Crystals of space group Cmcm that contain oxygen and their calculated formation energy, band gap and density

The table lists the formation energy, band gap and density of 11 crystals of space group Cmcm that contain oxygen, as calculated with r2SCAN+D3(BJ)-ATM in the unnamed code.

| crystal | formation energy (eV/atom) | band gap (eV) | density (g/cm³) |
|---|---|---|---|
| TaPO4 | −2.36 | 0.00 | 7.03 |
| BaZnSO | −2.11 | 2.67 | 5.40 |
| BaPdS2O | −1.26 | 0.00 | 5.37 |
| SrPdS2O | −1.20 | 0.00 | 4.94 |
| NbPO4 | −2.42 | 0.00 | 4.75 |
| MgZr2O5 | −3.53 | 4.92 | 4.44 |
| CaPdS2O | −1.11 | 0.00 | 4.37 |
| AsPO4 | −1.69 | 1.63 | 3.92 |
| VPO4 | −2.56 | 0.60 | 3.79 |
| MgTi2O5 | −3.31 | 3.27 | 3.68 |
| CaSO4 | −2.45 | 6.98 | 3.00 |

Where the band gap is larger, the formation energy is, as a rule, lower. An exception is formed by AsPO4 and NbPO4: the band gap of AsPO4 (1.63 eV) is larger than that of NbPO4 (0.00 eV), yet its formation energy (−1.69 eV/atom) is higher than that of NbPO4 (−2.42 eV/atom).